The table below gives the maximum shift of a host atom and maximum gap near the Fermi level of 6 point defects in crystals that contain tungsten, all calculated with PBEsol in Quantum ESPRESSO 7.5.

```
crystal   crystal structure                               defect  max. shift of a host atom (Å)  max. gap near the Fermi level (eV)
WO3                  P4/nmm     O interstitial, cell of 33 atoms                          0.039                               0.339
HfWO5                Pmc2_1    Li interstitial, cell of 29 atoms                          0.274                               2.404
WS2                       –   S vacancy, sheet, cell of 35 atoms                          0.092                               1.406
WTeSe                     –  Te vacancy, sheet, cell of 35 atoms                          0.223                               1.100
WMoO6                  P4/n   Mo-on-W antisite, cell of 32 atoms                          0.018                               0.670
WMoPb2O8                I-4     H interstitial, cell of 25 atoms                          0.516                               1.962
```

Of the crystals in the table, the Li interstitial in HfWO5 has the largest maximum gap near the Fermi level, 2.404 eV, and the O interstitial in WO3 the smallest maximum gap near the Fermi level, 0.339 eV. In most cases, the crystal with the larger maximum gap near the Fermi level also has the larger maximum shift of a host atom. Not every pair follows the tendency. The Li interstitial in HfWO5 has a larger maximum gap near the Fermi level than the H interstitial in WMoPb2O8 (2.404 eV against 1.962 eV), yet its maximum shift of a host atom of 0.274 Å is smaller than the 0.516 Å of the H interstitial in WMoPb2O8.